# Crystals of the Cu3Au type that contain rhodium: density and volume per atom

The table lists the density and volume per atom of 8 crystals of the Cu3Au type that contain rhodium, calculated with PBEsol in the unnamed code. The mean atomic mass column is obtained from the formula, not from the calculations.

| crystal | density (g/cm³) | volume per atom (Å³) | mean atomic mass (u) |
|---|---|---|---|
| CrRh3 | 11.5 | 13.066 | 90.18 |
| VRh3 | 11.3 | 13.238 | 89.92 |
| RhRu3 | 12.6 | 13.386 | 101.53 |
| Rh3Ru | 12.6 | 13.455 | 102.45 |
| NbRh3 | 11.7 | 14.214 | 100.41 |
| TaRh3 | 14.3 | 14.223 | 122.42 |
| Pt3Rh | 19.5 | 14.647 | 172.04 |
| In3Rh | 9.6 | 19.410 | 111.84 |

In3Rh has the largest volume per atom in the table (19.410 Å³) and CrRh3 the smallest (13.066 Å³). Crystals with a larger volume per atom mostly have a higher mean atomic mass as well. VRh3 and CrRh3 go against this: VRh3 has the larger volume per atom (13.238 Å³ against 13.066 Å³), yet its mean atomic mass is lower (89.92 u against 90.18 u). The volume per atom increases steadily down the group in VRh3 13.238 Å³, NbRh3 14.214 Å³, TaRh3 14.223 Å³.